## Films that contain cobalt, calculated maximum atomic spin moment, surface energy and density of states near the Fermi level

The 7 films that contain cobalt in the table come with their maximum atomic spin moment, surface energy and density of states near the Fermi level. These are PBE results from GPAW.

```
crystal         crystal structure    film  max. spin moment of an atom (μB)  surface energy (J/m²)  DOS within 0.2 eV of the Fermi level (states/eV per atom)
Co4Ir(001)                   C2/m  10.7 Å                              1.86                  2.623                                                       1.36
Al2CoCu(110)               P4/mmm  10.2 Å                              0.61                  1.524                                                       0.45
Fe4CoNi2(0001)               R-3m  11.5 Å                              2.99                  2.086                                                       0.93
Co2Rh(010)                   Immm   5.4 Å                              1.95                  2.393                                                       1.75
MnCoSi(100)                  Pnma   5.7 Å                              3.34                  2.169                                                       0.57
FeCo(010)                    Cmmm  12.1 Å                              2.84                  2.282                                                       0.91
ZnCo(10-10)                P6/mmm  11.3 Å                              1.45                  1.305                                                       0.81
```

The density of states near the Fermi level ranges from 0.45 states/eV per atom for Al2CoCu(110) to 1.75 states/eV per atom for Co2Rh(010). Crystals with a higher surface energy mostly have a higher density of states near the Fermi level as well. Co4Ir(001) breaks the pattern when set beside Co2Rh(010). Its surface energy is higher (2.623 J/m² against 2.393 J/m²). Its density of states near the Fermi level, however, is lower (1.36 states/eV per atom against 1.75 states/eV per atom).